# Calculated work function and density of states near the Fermi level of films that contain arsenic

Using PBE as implemented in VASP 6.6.1, the work function and density of states near the Fermi level were computed for 14 films that contain arsenic. The table summarizes these values.

| crystal | crystal structure | film | work function (eV) | DOS within 0.2 eV of the Fermi level (states/eV per atom) |
|---|---|---|---|---|
| NiAs(10-10) | NiAs type | 12.6 Å | 4.86 | 0.6 |
| WSiAs(001) | – | 8 Å, As at the surface | 4.84 | 0.7 |
| VAs(001) | Pnma | 9.4 Å | 4.62 | 0.9 |
| TlAs(110) | zinc blende | 13.5 Å | 4.61 | 0.0 |
| Cr2AsP(010) | – | 7 Å, P at the surface | 4.60 | 0.7 |
| InAs(001) | rock salt | 17.3 Å | 4.53 | 0.6 |
| GaCoCuAs(010) | Pmn2_1 | 11.5 Å | 4.43 | 0.6 |
| Ta5Nb10As6N9(10-10) | – | 7 Å, As at the surface | 4.24 | 0.5 |
| Tl2BiAs(110) | – | 9 Å, Bi at the surface | 3.97 | 0.2 |
| LaIr2As2(110) | P4/nmm | 6.5 Å | 3.87 | 0.6 |
| SrCu4As2(10-10) | R-3m | 3.6 Å | 3.83 | 0.3 |
| Zr9Si4As2(100) | – | 11 Å, As at the surface | 3.69 | 1.0 |
| Ba2AuPtAs2(11-20) | P-6m2 | 4.5 Å | 3.26 | 0.4 |
| Ba2ScAsC(11-20) | P-6m2 | 6.3 Å | 2.78 | 0.7 |

For the crystals listed, the density of states near the Fermi level and the work function appear to vary independently of each other. The density of states near the Fermi level ranges from 0.0 states/eV per atom for TlAs(110) to 1.0 states/eV per atom for Zr9Si4As2(100).